# Maximum shift of a host atom, defect formation energy and outward shift of the neighbours computed for point defects in crystals that contain niobium

Calculations with PET-MAD-S 1.6 in UPET gave the maximum shift of a host atom, defect formation energy and outward shift of the neighbours of the 17 point defects in crystals that contain niobium listed here.

| crystal | crystal structure | defect | max. shift of a host atom (Å) | defect formation energy (eV) | mean outward shift of neighbours (Å) |
|---|---|---|---|---|---|
| KSrNbPO6 | F-43m | Sr-on-K antisite, cell of 40 atoms | 0.037 | -1.27 | 0.0 |
| ZrTa2Nb3N6 | Cm | N vacancy (next to 5 Nb and 1 Zr), cell of 35 atoms | 0.045 | 2.15 | 0.0 |
| ZrNbO4 | P-4m2 | Nb-on-Zr antisite, cell of 24 atoms | 0.186 | 3.43 | 0.0 |
| Ta2NbIr | Heusler | Ir-on-Nb antisite, cell of 32 atoms | 0.017 | -0.45 | 0.0 |
| YNbSi4 | Amm2 | Si-on-Nb antisite, cell of 30 atoms | 0.277 | 3.76 | 0.0 |
| NbAl10Mo | P312 | Nb-on-Al antisite (site 1 of 5), cell of 36 atoms | 0.098 | 0.13 | 0.0 |
| TaNb2N3 | P-6m2 | Nb-on-Ta antisite, cell of 24 atoms | 0.015 | -0.05 | 0.0 |
| Zr3NbC4 | R-3m | Zr-on-Nb antisite, cell of 32 atoms | 0.044 | -0.69 | 0.0 |
| TiNb3Al2C2 | P3m1 | Ti vacancy, cell of 31 atoms | 0.084 | 4.80 | 0.1 |
| TaNbC | C2/m | Nb vacancy, +1.5% biaxial strain in the (11-20) plane, cell of 23 atoms | 0.097 | 4.72 | 0.1 |
| NbCu2 | cubic Laves | Nb-on-Cu antisite, cell of 24 atoms | 0.068 | -0.16 | 0.1 |
| Nb6BiSb | Pm-3 | Bi-on-Nb antisite, cell of 32 atoms | 0.151 | 2.86 | 0.1 |
| Ti7NbN8 | C2/m | Ti vacancy (site 2 of 4), cell of 31 atoms | 0.097 | 3.12 | 0.1 |
| Ta2Nb3N5 | P-6m2 | Nb vacancy (site 1 of 2), cell of 39 atoms | 0.157 | 2.62 | 0.1 |
| NbN | WC type | Nb vacancy, cell of 35 atoms | 0.140 | 0.15 | 0.1 |
| NbPS | Immm | S-on-Nb antisite, cell of 30 atoms | 0.208 | 4.66 | 0.1 |
| NbSeS | – | Nb vacancy, sheet, cell of 35 atoms | 0.192 | 5.23 | 0.1 |

- Of the crystals listed, the Nb vacancy in NbSeS had the highest defect formation energy, 5.23 eV, and the Sr-on-K antisite in KSrNbPO6 had the lowest defect formation energy, -1.27 eV.
- The table showed a tendency for crystals of larger maximum shift of a host atom to have a higher defect formation energy.
- An exception was the Nb vacancy in Ta2Nb3N5: its maximum shift of a host atom of 0.157 Å was larger than the 0.084 Å of the Ti vacancy in TiNb3Al2C2, yet its defect formation energy, 2.62 eV, was lower than that of the Ti vacancy in TiNb3Al2C2, 4.80 eV.
- With a maximum shift of a host atom of 0.098 Å, the Nb-on-Al antisite in NbAl10Mo was close to the Nb vacancy in TaNbC (0.097 Å), but its defect formation energy of 0.13 eV differed clearly from the 4.72 eV of the Nb vacancy in TaNbC.

All defects were neutral. Their energies referred to atoms exchanged with the pure elements.